## Computed work function and density of states near the Fermi level of films that contain indium

Listed: 18 films that contain indium, with their work function and density of states near the Fermi level from PBE calculations in GPAW. Before these calculations, the structures had been relaxed with PBEsol.

```
crystal          crystal structure                     film  work function (eV)  DOS within 0.2 eV of the Fermi level (states/eV per atom)
InPt4Sb(010)                  C2/m                    4.0 Å                4.80                                                        0.5
InAu(110)                        –  10 Å, Au at the surface                4.63                                                        0.3
In2AuSb3(010)                 Imm2                   14.0 Å                4.53                                                        0.4
In2AsP(11-20)                    –  10 Å, In at the surface                4.50                                                        0.5
In2SbAs(100)                     –  12 Å, As at the surface                4.36                                                        0.4
InSb(100)                        –  12 Å, Sb at the surface                4.34                                                        0.4
AlIn2As3(001)                    –   8 Å, In at the surface                4.26                                                        0.4
In4AuPt(110)                     –   9 Å, Pt at the surface                4.22                                                        0.5
HfIn(010)                     Pnma                    8.2 Å                4.22                                                        1.0
Al4In2Cu3(110)                   –  12 Å, In at the surface                4.19                                                        0.3
InAg(110)                        –  10 Å, Ag at the surface                4.17                                                        0.3
AlIn2Sb2N(100)               I-4m2                    4.1 Å                4.15                                                        0.2
In3Au2Sn(11-20)                R3m                    4.6 Å                4.12                                                        0.5
In3Sn(010)                      Cm                    8.3 Å                4.07                                                        0.3
Sc3HfIn2(10-10)                  –   9 Å, Hf at the surface                3.96                                                        1.2
MgIn(110)                   P4/mmm                   18.3 Å                3.90                                                        0.4
InSn(010)                     C2/m                   11.5 Å                3.85                                                        0.4
InB2N3(110)                      –   8 Å, In at the surface                3.75                                                        0.3
```

The work function is largest for InPt4Sb(010) (4.80 eV) and smallest for InB2N3(110) (3.75 eV). There is no clear relation between the work function and the density of states near the Fermi level of these crystals. AlIn2As3(001) and HfIn(010) have nearly the same work function (4.26 eV and 4.22 eV) but clearly different densities of states near the Fermi level: 0.4 states/eV per atom and 1.0 states/eV per atom.